Calculated change in volume per atom and distance to the site's neighbours for point defects in crystals that contain tin

This table lists the change in volume per atom and distance to the site's neighbours of 8 point defects in crystals that contain tin, as calculated with rSCAN in VASP 6.6.1.

| crystal | crystal structure | defect | change in volume (%) | mean distance to neighbours (Å) |
|---|---|---|---|---|
| Si7SnC8 | P3m1 | 14.3% In | 6.1 | 2.1786 |
| Ir5Sn7 | I4mm | 4.76% Sb | 0.2 | 2.9936 |
| SiGe6Sn5 | P3m1 | 6.67% Sb | 0.8 | 2.7433 |
| Cu5AgSn2 | Pmm2 | 25% Ga | -2.9 | 2.7432 |
| Si4Ge5Sn3 | P3m1 | 16.7% Al | -1.8 | 2.5065 |
| PtSn | NiAs type | Au-doped, cell of 32 atoms | 0.7 | 2.8025 |
| Ge4Sn | I-4m2 | 12.5% Sb | 7.3 | 2.7719 |
| ZnSnSb2 | I-42d | 12.5% Al | -1.5 | 2.6863 |

Across the table, knowing the distance to the site's neighbours of a crystal says little about its change in volume per atom.